Results for crystals of four elements: band gap, refractive index at 193 nm, reflectance at 589 nm and extinction coefficient at 589 nm

For 6 crystals of four elements, the band gap, refractive index at 193 nm, reflectance at 589 nm and extinction coefficient at 589 nm were calculated with v2-sregTM, using VASP, and are summarised in the table. Prior to these calculations, the structures had been relaxed with r2SCAN.

| crystal | structure | band gap (eV) | refractive index at 193 nm | reflectance at 589 nm (%) | extinction coefficient at 589 nm |
|---|---|---|---|---|---|
| Ba2TiTaO6 | Fm-3m | 0.00 | 2.0 | 7.36 | 0.1 |
| Ba2TaBiO6 | R-3 | 2.64 | 1.8 | 18.30 | 0.0 |
| Ba2TaAsO6 | Fm-3m | 2.38 | 1.8 | 20.61 | 0.0 |
| GaBSbAs | Pmm2 | 0.00 | 1.1 | 39.55 | 0.6 |
| AlGaSbAs | Pmm2 | 0.40 | 0.9 | 38.58 | 0.8 |
| GaInSbAs | Pmm2 | 0.00 | 0.8 | 39.95 | 1.4 |

On the whole, the reflectance at 589 nm is lower where the refractive index at 193 nm is higher, although the tendency is not strict. The tendency does not hold for GaBSbAs compared with AlGaSbAs. With refractive index at 193 nm values of 1.1 and 0.9, their reflectances at 589 nm are 39.55 % and 38.58 %, so the reflectance at 589 nm of GaBSbAs is higher. At the ends of the range of the refractive index at 193 nm stand Ba2TiTaO6 (2.0) and GaInSbAs (0.8).